Using the unnamed code with HSE06, I obtained the maximum gap near the Fermi level and change in volume per atom of 16 point defects in crystals that contain tellurium, listed in the table below.

```
crystal      crystal structure                      defect  max. gap near the Fermi level (eV)  change in volume (%)
ZnCuAgSnTe4                I-4  Ti-doped, cell of 32 atoms                               0.835                -1.035
GeSn4Te5                    I4  Pb-doped, cell of 40 atoms                               0.910                 1.142
GaInTe2                 I4/mcm                     6.25% S                               0.210                -1.022
Sc6TeO12                   R-3   Y-doped, cell of 38 atoms                               5.528                 1.666
BaYAgTe3                  Cmcm  Sb-doped, cell of 36 atoms                               1.163                -0.283
Mo3Te4                     R-3  Cr-doped, cell of 28 atoms                               0.696                -0.928
Ga4SnSb2Te               I-42m  Cl-doped, cell of 32 atoms                               0.521                 0.618
In3AgP2Te2               P-4m2  Ge-doped, cell of 32 atoms                               0.627                 0.524
Bi2TeO2                 I4/mmm                      10% Sb                               0.409                -0.067
Ag2SiTe3                Cmc2_1  Hg-doped, cell of 36 atoms                               0.787                 0.845
MgTe                  wurtzite  Sn-doped, cell of 48 atoms                               2.151                 1.250
AlAgTe2                  I-42d  As-doped, cell of 32 atoms                               1.516                -1.488
In4CuAg3Te8                P-4  Sb-doped, cell of 32 atoms                               0.688                -0.298
GaAgTe2                  I-42d  Ge-doped, cell of 32 atoms                               0.533                 0.888
BeTe               zinc blende                     12.5% S                               2.508                -4.777
Ga2TeSe2                I4_1md  Ge-doped, cell of 40 atoms                               0.927                 0.437
```

Of the crystals in the table, Y-doped Sc6TeO12 has the largest change in volume per atom (1.666 %) and BeTe with 12.5% S the smallest (-4.777 %). The maximum gap near the Fermi level and the change in volume per atom do not appear to be related in any clear way here.